**Table of lattice parameter a and density of states near the Fermi level for crystals of space group F-43m that contain aluminium**

This table reports the lattice parameter a and density of states near the Fermi level of 7 crystals of space group F-43m that contain aluminium, calculated with MS-B86bl using VASP. As for the mean atomic mass, it is fixed by the formula and does not depend on the calculations.

```
crystal	a (Å)	DOS within 0.2 eV of the Fermi level (states/eV per atom)	mean atomic mass (u)
HfTaAl4	7.3353	0.5	77.89
TiAlCuIr	6.0674	0.8	82.65
ZrHfAl4	7.4935	0.3	62.94
TiAlCuPt	6.1185	0.4	83.37
HfTiAl4	7.3785	0.4	55.71
TiAlNiCu	5.9270	0.5	49.27
TiAlCuRh	6.0613	0.7	60.33
```

Of all entries, ZrHfAl4 has the lowest density of states near the Fermi level at 0.3 states/eV per atom, whereas TiAlCuIr reaches 0.8 states/eV per atom, the highest density of states near the Fermi level listed. In most cases, a higher density of states near the Fermi level goes together with a smaller lattice parameter a. Compared with TiAlNiCu, TiAlCuIr has a higher density of states near the Fermi level (0.8 states/eV per atom vs. 0.5 states/eV per atom) and still a larger lattice parameter a (6.0674 Å vs. 5.9270 Å), contrary to the trend. The 4 crystals that contain copper have a mean density of states near the Fermi level of 0.6 states/eV per atom, compared with 0.4 states/eV per atom for the rest.